# Table of elastic constant C12 and mean nearest-neighbour distance for crystals of space group Pm-3

For 8 crystals of space group Pm-3 we calculated elastic constant C12 and mean nearest-neighbour distance with PET-OMat-S, using UPET 0.3.1, and collected the results in the table.

\begin{tabular}{lrr}
\hline
crystal & C12 (GPa) & mean nearest-neighbour distance (Å) \\
\hline
Hf6AlSn & 61.8 & 2.83 \\
Zr6ZnNi & 58.2 & 2.78 \\
Nb6AlPt & 104.7 & 2.67 \\
Nb6CoRh & 92.7 & 2.63 \\
AlGaMo6 & 136.5 & 2.55 \\
CoAgMo6 & 159.2 & 2.50 \\
V6PtSi & 105.2 & 2.42 \\
Mn6FeNi & 33.6 & 2.28 \\
\hline
\end{tabular}

No crystal here exceeds the elastic constant C12 of CoAgMo6, which is 159.2 GPa, and none falls below that of Mn6FeNi, which is 33.6 GPa. We see no clear relation between the elastic constant C12 and the mean nearest-neighbour distance here.